### Sheets that contain selenium and their minimum direct gap, electron affinity and ionisation energy

For 6 sheets that contain selenium, this entry gives minimum direct gap, electron affinity and ionisation energy as obtained from HSE06 calculations in VASP. The crystal structures had been relaxed with r2SCAN+rVV10 before these calculations.

| crystal | form | minimum direct gap (eV) | electron affinity (eV) | ionisation energy (eV) |
|---|---|---|---|---|
| Sc2Ge2Se5 | single layer | 1.34 | 4.75 | 6.085 |
| Ge4TeSe3 | 2 layers | 1.51 | 3.38 | 4.874 |
| SnSe | single layer | 1.73 | 3.13 | 4.734 |
| PtSnSe4 | 3 layers | 1.51 | 4.75 | 5.953 |
| Ge2Bi2Se5 | single layer | 1.14 | 4.77 | 5.855 |
| Ge2TeSe | single layer | 1.27 | 3.21 | 4.471 |

In this set the ionisation energy is highest for Sc2Ge2Se5 (6.085 eV) and lowest for Ge2TeSe (4.471 eV). A higher ionisation energy goes, on the whole, with a larger electron affinity. Compared with Ge2Bi2Se5, Sc2Ge2Se5 has a higher ionisation energy, 6.085 eV against 5.855 eV. Even so, its electron affinity of 4.75 eV is smaller than that of Ge2Bi2Se5, 4.77 eV.